Calculated density of states at the Fermi level and mean nearest-neighbour distance for crystals of two elements

Here we compare 9 crystals of two elements. We calculate their density of states at the Fermi level and mean nearest-neighbour distance with LAK, using VASP 6.6.1. The formula gives the mean atomic mass directly, independent of the calculations.

| crystal | structure | DOS at the Fermi level (states/eV per atom) | mean atomic mass (u) | mean nearest-neighbour distance (Å) |
|---|---|---|---|---|
| TaW3 | Fm-3m | 0.38 | 183 | 2.789 |
| AlW3 | Fm-3m | 0.75 | 145 | 2.737 |
| TaNb | Cmmm | 1.39 | 137 | 2.916 |
| TaN | rock salt | 0.36 | 97 | 2.219 |
| TaC | zinc blende | 0.30 | 96 | 2.100 |
| HfN | rock salt | 0.30 | 96 | 2.274 |
| NbMo | Cmmm | 0.67 | 94 | 2.808 |
| NiRu | CsCl type | 1.02 | 80 | 2.543 |
| ZrN | rock salt | 0.34 | 53 | 2.314 |

Splitting the table, we find a mean density of states at the Fermi level of 0.33 states/eV per atom among the 3 crystals that contain nitrogen and 0.75 states/eV per atom among the remaining ones. Crystals with a larger mean nearest-neighbour distance mostly have a higher density of states at the Fermi level as well. Compare TaW3 and NiRu. The mean nearest-neighbour distance of TaW3 is larger, 2.789 Å against 2.543 Å, but its density of states at the Fermi level is lower: 0.38 states/eV per atom against 1.02 states/eV per atom.